Computed effective hole mass, effective electron mass and minimum direct gap for crystals that contain sulfur

We calculated the effective hole mass, effective electron mass and minimum direct gap of 6 crystals that contain sulfur with PBEsol+D3(BJ), running the calculations in PySCF 2.15.1. The table gathers the results. Before these calculations, the crystal structures had been relaxed with a different method, PBE+D3(BJ).

| crystal | structure | hole mass (mₑ) | electron mass (mₑ) | minimum direct gap (eV) |
|---|---|---|---|---|
| Al4SeS3 | P3m1 | 0.527 | 0.50 | 2.21 |
| LiS2ClO2 | Imm2 | 1.464 | 2.15 | 2.00 |
| SnS2 | CdI2 type | 0.440 | 0.36 | 1.47 |
| SnSeS | P3m1 | 0.634 | 0.30 | 1.09 |
| As4Se3S3 | Cm | 0.345 | 0.26 | 0.90 |
| In4SeS3 | P3m1 | 0.177 | 0.10 | 0.50 |

- For minimum direct gap, the table runs from 0.50 eV for In4SeS3 up to 2.21 eV for Al4SeS3.
- There is a tendency here, though not a strict law. A larger effective electron mass generally goes with a larger minimum direct gap.
- Not every pair follows this rule. LiS2ClO2 has a larger effective electron mass than Al4SeS3 (2.15 mₑ against 0.50 mₑ), yet its minimum direct gap is smaller: 2.00 eV against 2.21 eV.